What you see in the table are the minimum direct gap, ionisation energy and electron affinity of 7 films with (001) faces, calculated with PBE using VASP 6.6.1. The crystal structures were relaxed beforehand with r2SCAN, and these calculations start from those structures.

\begin{tabular}{lrrrrr}
\hline
crystal & crystal structure & film & minimum direct gap (eV) & ionisation energy (eV) & electron affinity (eV) \\
\hline
ZrHfO4(001) & P-42\_1m & 12.9 Å & 3.61 & 5.7 & 2.08 \\
LuVO4(001) & I4\_1/a & 11.0 Å & 2.54 & 7.4 & 4.83 \\
InI(001) & Cmcm & 9.3 Å & 1.81 & 5.2 & 3.42 \\
Si(001) & diamond & 4.1 Å, H-capped & 2.55 & 5.7 & 3.37 \\
Sc2TaNbO8(001) & Immm & 10.3 Å & 2.03 & 7.0 & 4.94 \\
YSc4N5(001) & I4/m & 9.1 Å & 0.17 & 3.4 & 3.18 \\
HfO2(001) & Pbca & 5.1 Å & 3.31 & 7.3 & 4.03 \\
\hline
\end{tabular}

Roughly speaking, the crystals that have the larger electron affinity are also the ones with the higher ionisation energy, though there are exceptions. InI(001) and ZrHfO4(001) go against the trend. InI(001) has the larger electron affinity of the two (3.42 eV versus 2.08 eV), but its ionisation energy of 5.2 eV is lower than the 5.7 eV we get for ZrHfO4(001). If you scan the electron affinity column, the top value belongs to Sc2TaNbO8(001) with 4.94 eV and the bottom value to ZrHfO4(001) with 2.08 eV.